This table gives the change in volume per atom and distance to the site's neighbours for 9 point defects in crystals that contain magnesium. The values come from calculations with PET-MAD-S 1.6, done in UPET.

```
crystal       crystal structure                      defect  change in volume (%)  mean distance to neighbours (Å)
MgZn2               cubic Laves  Sc-doped, cell of 24 atoms                  0.94                           3.0318
Mg2Zn2SiGeS8               C2/m  Li-doped, cell of 28 atoms                 -0.14                           2.5065
MgAl2Cu                    Cmcm                    12.5% Ni                 -0.53                           2.5319
Mg2Sc                  P6_3/mmc  Cd-doped, cell of 24 atoms                 -0.77                           3.1988
MgIn3                Cu3Au type  Cd-doped, cell of 32 atoms                  0.42                           3.2488
MgH2SeO5                   C2/c  Zn-doped, cell of 36 atoms                 -0.03                           2.1083
MgCuAs                   P4/nmm   C-doped, cell of 24 atoms                 -3.88                           2.4307
MgGa2O4                  spinel  In-doped, cell of 28 atoms                  2.76                           2.1407
MgCd2S3                  Pmn2_1                    8.33% Sb                  3.06                           2.7083
```

The change in volume per atom of MgCd2S3 with 8.33% Sb is 3.06 %, the largest in the table. The change in volume per atom of C-doped MgCuAs is -3.88 %, the smallest. No clear link between the change in volume per atom and the distance to the site's neighbours can be seen here.